The following data cover 17 films that contain chlorine. For each, the table gives the minimum direct gap and electron affinity, calculated with PBE in VASP.

```
crystal            crystal structure                     film  minimum direct gap (eV)  electron affinity (eV)
Cs2LiCl3(110)                   Cmcm                    8.4 Å                    4.312                    0.99
CsCl(001)                          –  11 Å, Cs at the surface                    4.618                    1.16
CsRbICl(11-20)                   R3m                    5.1 Å                    3.747                    1.57
CsTlICl(110)                    P4mm                   14.1 Å                    3.051                    1.99
NaCl(110)                  rock salt                    6.0 Å                    4.004                    2.08
NaLiCl2O8(010)                  Amm2                    3.4 Å                    5.252                    2.17
LiCuCl2(11-20)                  P3m1                    3.9 Å                    2.504                    2.62
Cs2TeCl6(111)                  Fm-3m                   18.7 Å                    2.869                    3.36
Cs2GaAgCl6(11-20)              P-3m1                   11.1 Å                    2.225                    3.37
LaCl3(0001)                   P6_3/m                    8.7 Å                    3.667                    3.57
La2I3Cl3(0001)                     –    9 Å, I at the surface                    2.243                    3.88
CuCl(10-10)                 wurtzite                   16.6 Å                    0.919                    4.23
Cd2AsCl(11-20)                  P3m1                    9.0 Å                    0.784                    4.36
NaAgCl2(110)                       –   8 Å, Ag at the surface                    2.485                    4.36
LiAg3Cl4(100)                   C2/m                   19.1 Å                    1.613                    4.41
Rb2TiCl6(111)                  Fm-3m                    5.9 Å                    2.303                    4.47
Cs2PbCl6(110)                  Fm-3m                   11.5 Å                    1.396                    5.86
```

Of the crystals listed, NaLiCl2O8(010) has the largest minimum direct gap, at 5.252 eV, and Cd2AsCl(11-20) has the smallest minimum direct gap, at 0.784 eV. As a rule, crystals with a larger minimum direct gap have a smaller electron affinity, though the tendency is not strict. One exception is Rb2TiCl6(111). Its minimum direct gap is larger than that of CuCl(10-10) (2.303 eV against 0.919 eV), yet its electron affinity is larger (4.47 eV against 4.23 eV). Averaged over the 3 crystals that contain sodium, the minimum direct gap is 3.914 eV, compared with 2.589 eV for the rest.